Below, the work function and density of states near the Fermi level are listed for 13 films that contain hafnium. These values were obtained from calculations with WC in SIESTA. Structural relaxation had been carried out beforehand with PBEsol.

\begin{tabular}{lrrrr}
\hline
crystal & crystal structure & film & work function (eV) & DOS within 0.2 eV of the Fermi level (states/eV per atom) \\
\hline
Zr3Hf2(11-20) & – & 8 Å, Hf at the surface & 2.74 & 1.2 \\
HfNi2Si2(100) & I4/mmm & 9.3 Å & 4.50 & 0.7 \\
Hf2NiRu(110) & P4/mmm & 6.7 Å & 3.83 & 0.7 \\
HfNiSi2(100) & Pmn2\_1 & 5.7 Å & 4.14 & 0.6 \\
ZrHf2C3(10-10) & P-3m1 & 11.3 Å & 3.54 & 0.5 \\
HfVO4(100) & P-42\_1m & 4.7 Å & 4.65 & 0.5 \\
Zr3Hf2B10(11-20) & – & 8 Å, Hf at the surface & 4.12 & 0.4 \\
HfTa2Si6(001) & C222 & 19.9 Å & 4.06 & 0.4 \\
Zr2HfN3(10-10) & P-3m1 & 11.1 Å & 3.38 & 0.4 \\
Hf2TiC2O(110) & I4/mmm & 6.8 Å & 2.99 & 0.3 \\
HfTa2C3(10-10) & P-3m1 & 11.0 Å & 4.18 & 0.3 \\
Hf2TiC3(010) & Immm & 9.0 Å & 4.06 & 0.2 \\
HfC(001) & rock salt & 9.2 Å & 3.84 & 0.1 \\
\hline
\end{tabular}

The density of states near the Fermi level is highest for Zr3Hf2(11-20) (1.2 states/eV per atom) and lowest for HfC(001) (0.1 states/eV per atom). No clear relation between the density of states near the Fermi level and the work function can be seen in this table.